### Density and mean nearest-neighbour distance of crystals that contain silicon

For 12 crystals that contain silicon, we calculated the density and mean nearest-neighbour distance with PBEsol, running VASP. Here is what came out. The mean atomic mass is not a calculated result. It follows directly from the formula.

```
crystal      structure  mean atomic mass (u)  density (g/cm³)  mean nearest-neighbour distance (Å)
LaAlAu3Si         P2/m                130.81           11.415                               2.7459
NbW2Si4Ge2        Fmm2                 79.80            9.320                               2.6357
Si3Ge4Sn3          R3m                 73.09            4.797                               2.5000
CoNi2Pd3Si3      I-4m2                 64.43            7.637                               2.3841
Cd3SiGe2N6        C2/m                 49.55            7.731                               2.0797
NiRu3Si8         Pm-3m                 48.88            5.658                               2.3408
CoNiSi            Pnma                 48.57            7.723                               2.2836
WSiO4             Pmm2                 45.99            7.803                               1.8329
HfSi4PbN8           Pm                 43.58            5.897                               1.7852
Si5Ge3SnC3          Cm                 42.75            4.500                               2.0441
SiS2              Pa-3                 30.74            3.323                               2.3276
SiC            WC type                 20.05            3.712                               2.0819
```

On the whole, the mean atomic mass follows the density upward, although some crystals may not fit the trend. A case that breaks the pattern is WSiO4 next to Si3Ge4Sn3. Its density is higher, 7.803 g/cm³ compared with 4.797 g/cm³, and still its mean atomic mass is lower, 45.99 u compared with 73.09 u. Si3Ge4Sn3 ends up less dense than WSiO4 despite its heavier atoms, because its volume per atom is 25.3 Å³ while that of WSiO4 is 9.8 Å³. The extra room per atom is enough to account for it. Of the crystals in the table, LaAlAu3Si has the highest density, at 11.415 g/cm³, and SiS2 the lowest, at 3.323 g/cm³.